# Table of mean nearest-neighbour distance and work function for films with (10-10) faces that contain carbon

Using VASP 6.6.1 and r2SCAN, we calculated the mean nearest-neighbour distance and work function of 9 films with (10-10) faces that contain carbon, and the table that follows lists them for each crystal.

| crystal | crystal structure | film | mean nearest-neighbour distance (Å) | work function (eV) |
|---|---|---|---|---|
| Sc2CO(10-10) | R-3m | 3.7 Å | 2.0930 | 3.260 |
| Zr2TaC3(10-10) | P-3m1 | 11.2 Å | 2.1915 | 3.568 |
| Ta2C(10-10) | CdI2 type | 13.4 Å | 2.1616 | 3.685 |
| Hf2TiC3(10-10) | P-3m1 | 5.5 Å | 2.0686 | 3.766 |
| HfTi2CN2(10-10) | P-3m1 | 10.7 Å | 2.0656 | 4.094 |
| Nb6C5N(10-10) | P-31m | 9.2 Å | 2.1450 | 4.144 |
| Ta2NbC3(10-10) | P-3m1 | 8.2 Å | 2.0826 | 4.202 |
| TiMoC2(10-10) | R-3m | 4.4 Å | 1.9837 | 4.388 |
| LiC6(10-10) | P6/mmm | 7.5 Å | 1.4843 | 5.686 |

On the whole, the work function falls as the mean nearest-neighbour distance rises: where the mean nearest-neighbour distance is larger, the work function is usually smaller. You can see an exception in Ta2C(10-10) and Sc2CO(10-10): Ta2C(10-10) has the larger mean nearest-neighbour distance of the two, 2.1616 Å compared with 2.0930 Å, and still its work function (3.685 eV) is larger than that of Sc2CO(10-10) (3.260 eV).

A further exception is Nb6C5N(10-10). Its mean nearest-neighbour distance of 2.1450 Å is larger than that of Hf2TiC3(10-10), which has 2.0686 Å, but its work function is larger, at 4.144 eV compared with 3.766 eV. Of all the crystals here, Zr2TaC3(10-10) has the largest mean nearest-neighbour distance (2.1915 Å), while LiC6(10-10) has the smallest (1.4843 Å).